For 10 crystals that contain copper, the table gives the volume per atom, density and formation energy as calculated with SevenNet-0. The calculations were run in SevenNet. The mean atomic mass is taken from the formula of each crystal and does not come from the calculations.

```
crystal               structure  volume per atom (Å³)  density (g/cm³)  mean atomic mass (u)  formation energy (eV/atom)
LaCuO3         cubic perovskite                11.614             7.16                  50.1                      -2.022
AlGa2Cu3O6                 C2/m                10.972             5.71                  37.8                      -1.608
SrCu2O3                    Cmmm                13.609             5.34                  43.8                      -1.360
Al8Ni2Cu4IrRu              Immm                13.100             6.98                  55.0                      -0.543
CaCu2Sn2                   Cmcm                21.806             6.16                  80.9                      -0.311
Cu2SnPbTe4                  I-4                33.492             5.97                 120.4                      -0.205
CuAgPdSn                     Pm                16.744             9.83                  99.1                      -0.194
CuAsTe2                   P-4m2                28.587             5.72                  98.4                      -0.018
FeNi2Cu                    P2/m                11.223             8.76                  59.2                       0.041
CuIr2                  fluorite                15.322            16.18                 149.3                       0.770
```

The volume per atom ranges from 10.972 Å³ for AlGa2Cu3O6 to 33.492 Å³ for Cu2SnPbTe4. In this table, a higher mean atomic mass mostly goes along with a larger volume per atom. SrCu2O3 and FeNi2Cu are one counterexample. The mean atomic mass of FeNi2Cu (59.2 u) is higher than that of SrCu2O3 (43.8 u), but the volume per atom of FeNi2Cu (11.223 Å³) is smaller than that of SrCu2O3 (13.609 Å³).